Calculated values of the formation energy and minimum direct gap are presented for 14 crystals that contain zirconium. The calculations were carried out with VASP 6.6.1 at the PW91 level. The mean atomic mass listed in the table is obtained from the composition alone and not from the calculations.

| crystal | mean atomic mass (u) | formation energy (eV/atom) | minimum direct gap (eV) |
|---|---|---|---|
| ZrHfSe4 (P-4m2) | 98 | -1.0781 | 0.372 |
| ZrHfS4 (P-4m2) | 66 | -1.3528 | 0.912 |
| ZrGeO4 (P-4m2) | 38 | -2.3700 | 0.932 |
| ZrSiO4 (Cmmm) | 31 | -2.9182 | 1.406 |
| ZrPtGe (half-Heusler) | 120 | -1.0216 | 1.710 |
| ZrHfTiO6 (P3m1) | 46 | -3.2893 | 1.924 |
| ZrTiPb2O6 (Amm2) | 65 | -2.5004 | 2.247 |
| ZrTiPb2O6 (Pmm2) | 65 | -2.4867 | 2.349 |
| ZrTiO4 (P-4m2) | 34 | -3.2061 | 2.351 |
| ZrHfSiO6 (P3m1) | 44 | -2.8639 | 2.454 |
| ZrTiPb2O6 (R3m) | 65 | -2.4825 | 2.778 |
| ZrTiPb2O6 (P4mm) | 65 | -2.4948 | 2.894 |
| ZrHfSnO6 (P3m1) | 54 | -2.8581 | 3.034 |
| ZrHfO4 (P-4m2) | 56 | -3.5651 | 4.322 |

On the whole, the data show a positive tendency, with a higher mean atomic mass mostly found alongside a higher formation energy. Comparing ZrGeO4 with ZrTiPb2O6 (Amm2) illustrates a departure from the trend. With a formation energy of -2.3700 eV/atom against -2.5004 eV/atom, ZrGeO4 might be expected to follow the pattern, yet its mean atomic mass of 38 u is lower than the 65 u found for ZrTiPb2O6 (Amm2). For ZrHfO4 -3.5651 eV/atom, ZrHfS4 -1.3528 eV/atom, ZrHfSe4 -1.0781 eV/atom, where one element moves down its group while the rest of the composition is unchanged, each step raises the formation energy. The mean formation energy is -2.8214 eV/atom for the 11 crystals that contain oxygen and -1.1508 eV/atom for all others.